Crystals that contain nitrogen: computed volume per atom and Debye temperature

For 13 crystals that contain nitrogen, the volume per atom and Debye temperature given here come from PET-OMAD-S calculations run in UPET.

```
crystal     structure  volume per atom (Å³)  elastic Debye temperature (K)
YSc6InN8         C2/m                  11.7                         746.43
HfMoCN          P-3m1                  11.1                         548.79
Sc2AlIn3N6       C2/m                  11.4                         588.76
Hf4CN3          Pm-3m                  11.6                         512.40
ScInN2          P-3m1                  11.8                         612.44
Ba2BrN           R-3m                  28.5                         194.59
Sn3N4            P31c                  16.9                         370.17
HfSi4GeN8         R3m                   9.4                         850.33
TiRuMo2CN        Imm2                  11.8                         527.40
YSc2In2N5        R-3m                  12.3                         592.19
YSc3GaInN6         Cm                  11.7                         590.54
B3AsPN           P3m1                  10.4                         793.76
Zn2P3C2N           Cc                  20.0                         272.03
```

In general, the Debye temperature is lower where the volume per atom is larger. Compare YSc2In2N5 with Hf4CN3: the volume per atom is 12.3 Å³ against 11.6 Å³, while the Debye temperature is 592.19 K against 512.40 K, so the Debye temperature of YSc2In2N5 is higher despite its larger volume per atom. Another counterexample comes from ScInN2, whose volume per atom (11.8 Å³) is larger than that of HfMoCN (11.1 Å³). Its Debye temperature, however, is higher, at 612.44 K versus 548.79 K for HfMoCN. The Debye temperature ranges from 194.59 K for Ba2BrN to 850.33 K for HfSi4GeN8.